Here you find 17 point defects in crystals that contain tungsten, each with its defect formation energy, maximum gap near the Fermi level, maximum shift of a host atom and outward shift of the neighbours. These numbers come from rev-vdW-DF2 calculations run in Quantum ESPRESSO 7.5.

```
crystal      crystal structure                                                                  defect  defect formation energy (eV)  max. gap near the Fermi level (eV)  max. shift of a host atom (Å)  mean outward shift of neighbours (Å)
W2TeS3                    P3m1                        Te-on-W antisite (next to 6 S), cell of 24 atoms                           5.6                                 0.5                           0.15                                   0.1
W2Se3S                    P3m1               Se-on-W antisite (next to 3 S and 3 Se), cell of 24 atoms                           5.2                                 0.4                           0.17                                   0.1
W2Mo2TeSe7                  Pm                    Mo vacancy (next to 5 Se and 1 Te), cell of 23 atoms                           4.8                                 0.4                           0.35                                  -0.1
WMoSe3S                   P3m1                              S vacancy (next to 3 Mo), cell of 35 atoms                           3.4                                 0.3                           0.12                                   0.0
WMo3S8                    Pmm2                               S vacancy (site 3 of 4), cell of 23 atoms                           3.4                                 0.4                           0.05                                   0.0
WTe2                  P6_3/mmc  Te vacancy, +2.4% biaxial strain in the (0001) plane, cell of 23 atoms                           3.2                                 0.3                           0.21                                  -0.2
WMoSe4                   P-6m2                             Se vacancy (next to 3 Mo), cell of 23 atoms                           3.1                                 0.2                           0.05                                   0.0
WMo3Se8                  P-6m2                              Se vacancy (site 1 of 4), cell of 35 atoms                           3.0                                 0.8                           0.09                                  -0.1
W2Mo2Te5Se3               P3m1                              Te vacancy (site 5 of 5), cell of 35 atoms                           2.2                                 0.5                           0.27                                  -0.2
WMo3Te2Se6                P3m1                       Te-on-Se antisite (site 3 of 6), cell of 36 atoms                           0.7                                 0.6                           0.10                                   0.1
WMo3Te8                  P-6m2                        W-on-Mo antisite (site 2 of 2), cell of 36 atoms                           0.6                                 0.7                           0.00                                   0.0
WMoSe2S2                 P-6m2                                      Se-on-S antisite, cell of 24 atoms                           0.6                                 0.9                           0.03                                   0.0
WMoTe2Se2                P-6m2                                      Mo-on-W antisite, cell of 24 atoms                          -0.4                                 0.6                           0.01                                   0.0
W3MoSe3S5                   Pm                        S-on-Se antisite (next to 3 W), cell of 24 atoms                          -0.6                                 0.9                           0.03                                   0.0
WMoO6                     Amm2                                      W-on-Mo antisite, cell of 32 atoms                          -0.6                                 0.3                           0.03                                   0.0
WMoTe3Se                  P3m1                       Se-on-Te antisite (site 2 of 3), cell of 24 atoms                          -0.6                                 0.5                           0.05                                   0.0
WMoTeSe3                  P3m1                       Se-on-Te antisite (next to 3 W), cell of 36 atoms                          -1.0                                 0.4                           0.05                                   0.0
```

On the whole, a higher defect formation energy tends to come with a larger maximum shift of a host atom. The W-on-Mo antisite in WMo3Te8 and the Se-on-Te antisite in WMoTeSe3 go against this tendency. With a defect formation energy of 0.6 eV, the W-on-Mo antisite in WMo3Te8 is above the Se-on-Te antisite in WMoTeSe3 (-1.0 eV), while the maximum shift of a host atom of the W-on-Mo antisite in WMo3Te8, 0.00 Å, is smaller than that of the Se-on-Te antisite in WMoTeSe3, 0.05 Å.

Compare the S vacancy in WMo3S8 with the Te vacancy in W2Mo2Te5Se3 as well: with 3.4 eV against 2.2 eV, the S vacancy in WMo3S8 has the higher defect formation energy, but with 0.05 Å against 0.27 Å, its maximum shift of a host atom is smaller. Splitting the table helps here: the 14 crystals that contain molybdenum have an average maximum shift of a host atom of 0.09 Å, the other crystals one of 0.18 Å.

We treat neutral defects only, with energies for atoms exchanged with the pure elements.